Table of mean nearest-neighbour distance and effective electron mass for a set of crystals that contain lithium

Listed below are the mean nearest-neighbour distance and effective electron mass of 12 crystals that contain lithium. All values are calculated, with PW91 as the method and VASP as the program. It should be stated that calculations of this kind do not establish whether all of these crystals can be made, and some of them exist only on paper.

| crystal | mean nearest-neighbour distance (Å) | electron mass (mₑ) |
|---|---|---|
| Li2CN2 (I4/mmm) | 1.571 | 0.76 |
| NaLiC2 (Imm2) | 1.822 | 0.80 |
| LiBS2 (R3m) | 1.972 | 0.49 |
| NaLiTaNbO6 (R3) | 1.985 | 1.28 |
| KLiTaNbO6 (R3) | 2.010 | 0.94 |
| Li2TaNbS6 (R3) | 2.376 | 0.57 |
| Li2TaNbSe6 (R3) | 2.517 | 0.37 |
| Li5BrCl4 (I4/mmm) | 2.536 | 0.45 |
| Li2Se (antifluorite) | 2.605 | 0.38 |
| Na3LiBr4 (P-43m) | 2.689 | 0.41 |
| SrLi3GaTe4 (P-43m) | 2.801 | 0.27 |
| Na3LiI4 (P-43m) | 2.923 | 0.36 |

Among all entries, the mean nearest-neighbour distance is largest for Na3LiI4, with 2.923 Å, and smallest for Li2CN2, with 1.571 Å. In general, the larger the mean nearest-neighbour distance, the smaller the effective electron mass, with some exceptions. NaLiTaNbO6 and Li2CN2 form an exception: the larger mean nearest-neighbour distance belongs to NaLiTaNbO6 (1.985 Å, compared with 1.571 Å), whereas its effective electron mass (1.28 mₑ) is larger than that of Li2CN2 (0.76 mₑ). The tendency is not followed by KLiTaNbO6 and LiBS2 either. For KLiTaNbO6 the mean nearest-neighbour distance is 2.010 Å and for LiBS2 it is 1.972 Å, so that KLiTaNbO6 has the larger mean nearest-neighbour distance. Its effective electron mass, however, is larger: 0.94 mₑ for KLiTaNbO6 against 0.49 mₑ for LiBS2. LiBS2 and NaLiTaNbO6 have nearly the same mean nearest-neighbour distance (1.972 Å and 1.985 Å) but clearly different values of effective electron mass (0.49 mₑ and 1.28 mₑ).